## Computed density, volume per atom and band gap across crystals of space group Pmm2 that contain phosphorus

Below are 11 crystals of space group Pmm2 that contain phosphorus with their density, volume per atom and band gap, as calculated using VASP with r2SCAN.

\begin{tabular}{lrrr}
\hline
crystal & density (g/cm³) & volume per atom (Å³) & band gap (eV) \\
\hline
TaNb3P4 & 7.6 & 15.9 & 0.0 \\
ZrHfW2P4 & 9.8 & 16.2 & 0.0 \\
Ga4As3P & 5.0 & 22.1 & 1.2 \\
Al4As3P & 3.4 & 22.2 & 1.7 \\
Al4SbAs2P & 3.6 & 23.7 & 1.0 \\
Ga2In2As3P & 5.2 & 24.8 & 0.5 \\
AlGa3Sb3P & 4.9 & 26.6 & 0.4 \\
ZnSnSbP & 5.2 & 26.8 & 0.0 \\
In2AsP & 5.1 & 27.1 & 0.4 \\
GaInSbP & 5.1 & 27.2 & 0.0 \\
In4As3P & 5.3 & 27.8 & 0.3 \\
\hline
\end{tabular}

- The largest volume per atom in the table belongs to In4As3P (27.8 Å³), the smallest to TaNb3P4 (15.9 Å³).
- No clear relation between band gap and volume per atom shows up in this table.
- Mean volume per atom: 26.7 Å³ for the 4 crystals that contain indium, 21.9 Å³ for all others.
- Along the series Al4As3P 22.2 Å³, Ga4As3P 22.1 Å³, In4As3P 27.8 Å³, one element moves down its group, but the volume per atom neither rises nor falls all the way.

Not all of these crystals are known to be makeable. Calculations of this kind do not settle the question, and some exist only on paper.